We calculate the elastic constant C11, mean nearest-neighbour distance and band gap of 10 crystals that contain tin. We use PBE+D3(BJ) and run the calculations in GPAW. The table below shows the results. The mean atomic mass is not a calculated result. It follows from the formula alone.

```
crystal  structure  C11 (GPa)  mean atomic mass (u)  mean nearest-neighbour distance (Å)  band gap (eV)
SnPbI6          R3       19.9                135.91                                2.946           0.63
ZrSnTe4      P-3m1       73.4                120.06                                2.916           0.00
TaSnSe4      P-3m1      123.7                102.59                                2.675           0.00
HfSnSe4      P-3m1      113.4                102.18                                2.695           0.28
ZrSnSe4      P-3m1      110.9                 87.64                                2.702           0.21
GeSnSe4      P-3m1      106.8                 84.54                                2.665           0.00
TiSnSe4       P3m1      107.0                 80.41                                2.634           0.00
PtSn2S6      P-3m1      152.0                 69.43                                2.517           0.62
SnS2        P6_3mc      126.9                 60.94                                2.579           1.08
ZrSnS4       P-3m1      134.2                 56.36                                2.566           0.74
```

The elastic constant C11 ranges from 19.9 GPa for SnPbI6 to 152.0 GPa for PtSn2S6. Crystals with a higher elastic constant C11 mostly have a smaller mean nearest-neighbour distance.

An exception is TaSnSe4 against TiSnSe4. Its elastic constant C11 is higher (123.7 GPa against 107.0 GPa), yet its mean nearest-neighbour distance is larger (2.675 Å against 2.634 Å). Go down the group in the series ZrSnS4 134.2 GPa, ZrSnSe4 110.9 GPa, ZrSnTe4 73.4 GPa. The elastic constant C11 goes down step by step.

Expect the band gaps from PBE+D3(BJ) to be smaller than measured ones, as they usually are.